Surface energy, ionisation energy and minimum direct gap of films with (11-20) faces

I run LDA calculations in Quantum ESPRESSO 7.5 for 12 films with (11-20) faces, and the table shows the resulting surface energy, ionisation energy and minimum direct gap.

| crystal | crystal structure | film | surface energy (J/m²) | ionisation energy (eV) | minimum direct gap (eV) |
|---|---|---|---|---|---|
| InN(11-20) | wurtzite | 5.2 Å | 1.68 | 5.487 | 0.35 |
| RbLaF4(11-20) | R-3m | 4.2 Å | 0.45 | 7.521 | 6.06 |
| GaInAsP(11-20) | R3m | 6.1 Å | 0.74 | 5.300 | 0.50 |
| BaCuP(11-20) | P6_3/mmc | 6.1 Å | 0.92 | 3.447 | 0.40 |
| MgZnSe2(11-20) | R3m | 4.0 Å | 0.46 | 6.258 | 2.66 |
| ZnCdSe2(11-20) | R3m | 4.1 Å | 0.38 | 5.918 | 2.01 |
| InBP2(11-20) | R3m | 3.6 Å | 0.35 | 5.546 | 1.16 |
| ScAlO3(11-20) | R3c | 7.5 Å | 1.81 | 6.870 | 3.73 |
| Ga2In2As3P(11-20) | R3m | 10.2 Å | 0.66 | 5.140 | 0.89 |
| B3SbAsP(11-20) | P3m1 | 6.8 Å | 1.52 | 5.304 | 0.48 |
| Ga3As2N(11-20) | P3m1 | 5.6 Å | 0.58 | 5.256 | 0.70 |
| MgZn2O3(11-20) | P3m1 | 9.6 Å | 1.34 | 5.919 | 1.69 |

The minimum direct gap ranges from 0.35 eV for InN(11-20) up to 6.06 eV for RbLaF4(11-20). As a rule, though not a strict one, a crystal with a higher ionisation energy also has a larger minimum direct gap. Compare InN(11-20) with Ga2In2As3P(11-20). The ionisation energy is 5.487 eV for InN(11-20) and 5.140 eV for Ga2In2As3P(11-20). The minimum direct gap is 0.35 eV and 0.89 eV. So InN(11-20) has the higher ionisation energy and yet the smaller minimum direct gap. I find the same kind of exception when I compare B3SbAsP(11-20) with Ga3As2N(11-20). With 5.304 eV against 5.256 eV, B3SbAsP(11-20) has the higher ionisation energy, and still its minimum direct gap is smaller: 0.48 eV, where Ga3As2N(11-20) gives 0.70 eV. Of the crystals in the table, 5 contain phosphorus. Their mean minimum direct gap is 0.69 eV, against 2.46 eV for the others.